In this example we computed the distance to the site's neighbours and substitution energy of 10 point defects in crystals that contain magnesium. Every calculation used SevenNet-0+D3(BJ) and was run in SevenNet 0.13.0.

```
crystal     crystal structure                                                             defect  mean distance to neighbours (Å)  substitution energy (eV)
K2BaMgP2O8              P-3m1                                         Bi-doped, cell of 42 atoms                            1.995                       8.5
Mg2ZnO3                  Immm                                          N-doped, cell of 30 atoms                            2.108                       4.5
Mg6ZnCdO8              P4/mmm                                          N-doped, cell of 32 atoms                            2.141                       4.5
MgO                 rock salt                                         Ag-doped, cell of 32 atoms                            2.248                       6.2
MgZnO2                  P-4m2  Au-doped, +2% biaxial strain in the (001) plane, cell of 32 atoms                            2.250                       6.4
Mg2SiSnN4                 I-4                                         Bi-doped, cell of 32 atoms                            2.302                       3.8
CaMgSi2O6                C2/c                                         Bi-doped, cell of 40 atoms                            2.350                       6.0
Mg2Zn3O5                 C2/m                                         Cl-doped, cell of 30 atoms                            2.378                       3.7
MgCd5TeSe5                 Cm                                         Zn-doped, cell of 36 atoms                            2.488                      -0.1
Mg2Si2AsP3                 C2                                         Te-doped, cell of 32 atoms                            2.694                       0.2
```

The highest substitution energy in the table belonged to Bi-doped K2BaMgP2O8, with 8.5 eV, and the lowest to Zn-doped MgCd5TeSe5, with -0.1 eV. When we sorted the crystals by substitution energy, the distance to the site's neighbours mostly went the other way: where the substitution energy was higher, the distance to the site's neighbours was usually smaller.

The trend breaks for Au-doped MgZnO2 and N-doped Mg2ZnO3. Although the substitution energy of Au-doped MgZnO2 is higher (6.4 eV, compared with 4.5 eV for N-doped Mg2ZnO3), the distance to the site's neighbours of Au-doped MgZnO2 is larger (2.250 Å, compared with 2.108 Å). We split the table into two groups. The 7 crystals that contain oxygen had a mean substitution energy of 5.7 eV, and the rest had a mean of 1.3 eV.

We kept every defect neutral, and we calculated the defect energies for atoms exchanged with the pure elements.